Table of formation energy, Poisson's ratio and Young's modulus for crystals that contain oxygen

The formation energy, Poisson's ratio and Young's modulus of 10 crystals that contain oxygen were calculated with PBE, using VASP, and are given in the table.

| crystal | formation energy (eV/atom) | Poisson's ratio | Young's modulus (GPa) |
|---|---|---|---|
| La2LuYO6 (P3m1) | -3.4615 | 0.4019 | 71.1 |
| SnO2 (I4_1/amd) | -1.5858 | 0.3463 | 130.1 |
| SiCO4 (F-43m) | -1.6698 | 0.3262 | 185.7 |
| CsSbH2O4 (P2_1) | -1.2841 | 0.3109 | 17.3 |
| KNbO3 (Amm2) | -2.5625 | 0.3069 | 116.9 |
| SiGeO4 (I-4m2) | -2.0358 | 0.2644 | 275.6 |
| CaSnSO2 (P4/mmm) | -1.5337 | 0.2578 | 140.5 |
| LaLuAl2O6 (R3) | -3.2969 | 0.2404 | 257.9 |
| SrO (rock salt) | -2.7390 | 0.2304 | 137.3 |
| Ca6SnPbO2 (Fm-3m) | -1.5969 | 0.1751 | 103.9 |

Formation energy and Young's modulus are not clearly related here.